Crystals that contain sodium: calculated volume per atom and band gap

For 17 crystals that contain sodium, the volume per atom and band gap listed here were calculated with LDA, using GPAW. As for the mean atomic mass, it follows from the formula and involves no calculation.

| crystal | volume per atom (Å³) | band gap (eV) | mean atomic mass (u) |
|---|---|---|---|
| NaCu2 (cubic Laves) | 14.348 | 0.00 | 50 |
| Na4HgP2 (R-3m) | 24.664 | 0.87 | 51 |
| NaPt2 (cubic Laves) | 16.893 | 0.00 | 138 |
| Cs4Ba5Na3 (Amm2) | 60.172 | 0.00 | 107 |
| NaSbN2 (I-42d) | 14.739 | 1.43 | 43 |
| NaPb3 (Cu3Au type) | 27.290 | 0.00 | 161 |
| NaBi (P4/mmm) | 26.618 | 0.00 | 116 |
| NaMoO3 (cubic perovskite) | 11.101 | 0.00 | 33 |
| NaMgSb (P4/nmm) | 25.718 | 0.99 | 56 |
| NaBSe2 (P3m1) | 19.920 | 0.00 | 48 |
| NaSbTe2 (R-3m) | 29.645 | 0.67 | 100 |
| NaInSe2 (I4/mcm) | 23.520 | 1.20 | 74 |
| NaMoS3 (cubic perovskite) | 20.096 | 0.00 | 43 |
| NaMoO2 (R-3m) | 9.852 | 0.00 | 38 |
| NaSn (P4/mmm) | 24.030 | 0.00 | 71 |
| NaAuS (P6_3/mmc) | 19.643 | 0.00 | 84 |
| Na2Bi2Se3S (Imm2) | 24.240 | 0.50 | 92 |

Across the table, the volume per atom is largest for Cs4Ba5Na3 (60.172 Å³) and smallest for NaMoO2 (9.852 Å³). In general, a higher mean atomic mass goes together with a larger volume per atom, though not in every case.

Against this tendency, NaPt2 has a higher mean atomic mass than NaMgSb (138 u against 56 u) but a smaller volume per atom (16.893 Å³ against 25.718 Å³). NaAuS and Na4HgP2 likewise run against the tendency, since NaAuS combines a higher mean atomic mass (84 u versus 51 u for Na4HgP2) with a volume per atom of 19.643 Å³, which is smaller than the 24.664 Å³ found for Na4HgP2. The 3 crystals that contain molybdenum have a mean volume per atom of 13.683 Å³, the others one of 25.103 Å³. As a rule, LDA gives band gaps that are smaller than measured ones.